Calculated maximum atomic spin moment and degree of spin polarisation near the Fermi level of crystals of space group Fmmm

The following table brings together 11 crystals of space group Fmmm, with maximum atomic spin moment and degree of spin polarisation near the Fermi level for each, as calculated with PBEsol in the unnamed program.

```
crystal    max. spin moment of an atom (μB)  degree of spin polarisation (%)
Al2Co3Ag3                              1.23                            71.28
FeNi                                   2.59                            48.73
Al2Co3Au3                              1.21                            73.45
Fe2Co3Pd3                              2.90                            67.74
Fe2Co                                  2.46                            25.84
NbMnB                                  0.86                             5.15
Al2Co3Cu3                              1.04                            67.40
Fe2Co3Pt3                              2.87                            52.13
VMnB                                   0.38                             1.30
Al2Co3Pt3                              1.56                            73.22
Fe2Co3Ni3                              2.65                            59.22
```

The highest degree of spin polarisation near the Fermi level in the table belongs to Al2Co3Au3, at 73.45 %, while VMnB sits at the other end with 1.30 %. Comparing the degree of spin polarisation near the Fermi level with the maximum atomic spin moment reveals no obvious pattern among these crystals. Among the 8 entries that contain cobalt, the mean degree of spin polarisation near the Fermi level is 61.29 %, while for the others it is 18.39 %.